**Results for crystals that contain oxygen, electronic permittivity, birefringence and band gap**

For 9 crystals that contain oxygen, I calculated electronic permittivity, birefringence and band gap with r2SCAN in the unnamed plane-wave code, and the table collects them.

```
crystal	electronic relative permittivity	birefringence, extraordinary less ordinary index	band gap (eV)
TiGeO4 (P6_3mc)	2.5	0.0028	4.85
BaO (rock salt)	3.9	0.0000	2.38
Ba2SiO4 (I4/mmm)	3.9	-0.0429	3.41
Mg2TaAlO6 (Fm-3m)	4.0	0.0000	2.47
ScSbO3 (R3m)	4.4	-0.1177	3.93
ZrZnO3 (R-3)	4.5	-0.1447	4.49
NaTaO3 (R3c)	4.6	-0.0044	3.41
ZrHfO4 (P4/mmm)	5.1	0.0000	3.85
TaAgO3 (cubic perovskite)	5.8	0.0000	2.38
```

No clear trend links birefringence to band gap in this set. The 3 crystals that contain tantalum have a mean band gap of 2.75 eV, the others one of 3.82 eV.